# Calculated volume per atom, band gap and density for a set of crystals of space group I-4m2

The following table summarizes calculated volume per atom, band gap and density for 10 crystals of space group I-4m2. The calculations employed PBEsol as implemented in Quantum ESPRESSO 7.5. It is well established that PBEsol tends to underestimate band gaps relative to measurement. These results do not show that every crystal considered can be synthesised. Several of the structures are hypothetical.

```
crystal     volume per atom (Å³)  band gap (eV)  density (g/cm³)
Sc2AlN3                   12.888          2.034             3.41
Al4GaAs3N2                17.159          0.931             4.17
AlGa4As4P                 22.164          0.907             4.77
Al2InN3                   11.957          1.704             4.88
ZrSi2SnO8                 10.807          2.811             5.05
Ga2InB2As5                19.636          0.225             5.50
In5SbAs4                  29.418          0.000             5.62
GeSb2Se4                  25.381          0.000             5.91
LiLaTa2O7                 13.400          2.253             6.98
Hg3Pb2Se5                 32.464          0.351             7.22
```

Separating the 4 crystals that contain arsenic from the rest gives mean band gap values of 0.516 eV and 1.526 eV, respectively. With some exceptions, the crystals with a larger band gap show a smaller volume per atom.

One departure from the trend concerns LiLaTa2O7 and Al2InN3: the band gap of LiLaTa2O7 is larger (2.253 eV versus 1.704 eV), yet its volume per atom (13.400 Å³) is larger than that of Al2InN3 (11.957 Å³). A comparable exception arises for Hg3Pb2Se5 and GeSb2Se4. The larger band gap belongs to Hg3Pb2Se5 (0.351 eV, compared with 0.000 eV for GeSb2Se4), but the volume per atom of Hg3Pb2Se5, 32.464 Å³, is larger than that of GeSb2Se4, 25.381 Å³.